**Minimum direct gaps of crystals that contain tellurium**

Calculated values of the minimum direct gaps are reported for 15 crystals that contain tellurium. GPAW was used throughout, with GLLB-SC as the method. The atomic positions and cell parameters had been optimized with PBEsol before these calculations were performed. The values of the mean atomic mass follow from the formula of each crystal and are not computed quantities.

```
crystal           minimum direct gap (eV)  mean atomic mass (u)
GeSn2Te2S (P3m1)                      0.3                  99.6
Rb2TeO3 (C2/m)                        6.2                  57.8
LiIn2CuTe4 (I-4)                      1.5                 101.3
MgTe (rock salt)                      3.6                  76.0
Pb3Te2Se (P-3m1)                      1.1                 159.3
CdTe (P6_422)                         0.7                 120.0
Hg2TeSe (P2)                          0.9                 151.9
CaMgTe2 (P3m1)                        4.6                  79.9
TeO2 (P4_32_12)                       4.8                  53.2
Mg3Te2Se (Imm2)                       4.2                  67.8
BiSbTe2S (Pm)                         0.7                 123.6
Zn6TeSeS4 (R3)                        2.6                  60.6
BaBeTe2 (R-3m)                        2.0                 100.4
GeTe2O6 (P2_1/c)                      6.2                  47.1
GeSn3Te4 (R3m)                        0.2                 117.4
```

Averaged over the 3 crystals that contain oxygen, the minimum direct gap is 5.7 eV. For the rest of the table, the average is 1.9 eV. Crystals with a larger minimum direct gap tend to have a lower mean atomic mass.

This tendency does not hold for Pb3Te2Se and GeSn2Te2S. Although Pb3Te2Se has the larger minimum direct gap of the two (1.1 eV against 0.3 eV), its mean atomic mass, 159.3 u, is higher than that of GeSn2Te2S, 99.6 u. An additional counterexample is provided by Hg2TeSe relative to GeSn3Te4. The larger minimum direct gap is found for Hg2TeSe (0.9 eV, as opposed to 0.2 eV), while the mean atomic mass of Hg2TeSe, at 151.9 u, is higher than that of GeSn3Te4 at 117.4 u.

Calculations of this kind do not establish whether all of these crystals can be made, and some of them exist only on paper.